## Bulk modulus, longitudinal speed of sound and Poisson's ratio of crystals of space group Cm

Listed are 13 crystals of space group Cm with their bulk modulus, longitudinal speed of sound and Poisson's ratio, as calculated with EAM in LAMMPS.

| crystal | bulk modulus (GPa) | longitudinal speed of sound (km/s) | Poisson's ratio |
|---|---|---|---|
| TaW2Mo2 | 262.6 | 5.284 | 0.3000 |
| NiPd2Pt2 | 252.7 | 4.659 | 0.3796 |
| CoPd2Pt | 244.8 | 4.902 | 0.3715 |
| FeCoNi4Pt3 | 198.9 | 4.343 | 0.3725 |
| FePd5 | 190.6 | 4.789 | 0.3740 |
| TiAu4Pt4 | 189.5 | 3.522 | 0.4254 |
| Co2CuPt | 181.6 | 4.398 | 0.3629 |
| NiCu3Pt2 | 170.3 | 4.027 | 0.3656 |
| Co2Ni3Cu | 162.6 | 5.377 | 0.3119 |
| CoNi4Cu | 157.5 | 5.340 | 0.3037 |
| Fe3Co3Ni4Pd2 | 153.4 | 4.903 | 0.3498 |
| CoCu5Pt | 146.2 | 4.354 | 0.3327 |
| Fe2CoNi | 143.8 | 4.938 | 0.3555 |

TaW2Mo2 has the lowest Poisson's ratio (0.3000), and TiAu4Pt4 the highest (0.4254). Longitudinal speed of sound and Poisson's ratio tend to move in opposite directions, a higher longitudinal speed of sound mostly going with a lower Poisson's ratio. The tendency does not hold for NiPd2Pt2 and NiCu3Pt2: the longitudinal speed of sound of NiPd2Pt2 is higher (4.659 km/s against 4.027 km/s), while its Poisson's ratio is higher (0.3796 against 0.3656).